Below are calculated values of the band gap and mean nearest-neighbour distance for 14 crystals of space group I-42m. The method is PBEsol, and the program is VASP. The band gaps here come from PBEsol. Such values are usually smaller than measured ones.

| crystal | band gap (eV) | mean nearest-neighbour distance (Å) |
|---|---|---|
| Zr2HfTiO8 | 3.402 | 1.9786 |
| Hf3TiO8 | 3.369 | 1.9702 |
| La2CrO6 | 2.292 | 1.9813 |
| Mg2ScCuS4 | 1.964 | 2.3585 |
| Zr2HfTiS8 | 0.611 | 2.4282 |
| AlAgHg2S4 | 0.488 | 2.3691 |
| CdCu2GeS4 | 0.419 | 2.2950 |
| Zr2HfTiSe8 | 0.207 | 2.5600 |
| Cu3BiTe4 | 0.000 | 2.5844 |
| In4As3P | 0.000 | 2.5880 |
| GaIn3S4 | 0.000 | 2.5408 |
| Cu2HgSbS4 | 0.000 | 2.3448 |
| MnCu2SnSe4 | 0.000 | 2.4256 |
| Hg4Te3Se | 0.000 | 2.7332 |

- Along Zr2HfTiO8 3.402 eV, Zr2HfTiS8 0.611 eV, Zr2HfTiSe8 0.207 eV, one element is replaced by the next one down its group. Each step lowers the band gap.
- As a tendency, the band gap is smaller in crystals whose mean nearest-neighbour distance is larger. This does not hold for every pair.
- The tendency fails for Zr2HfTiS8 and Cu2HgSbS4. Of the two, Zr2HfTiS8 has the larger mean nearest-neighbour distance, with 2.4282 Å against 2.3448 Å. But the band gap of Zr2HfTiS8 is larger: 0.611 eV against 0.000 eV.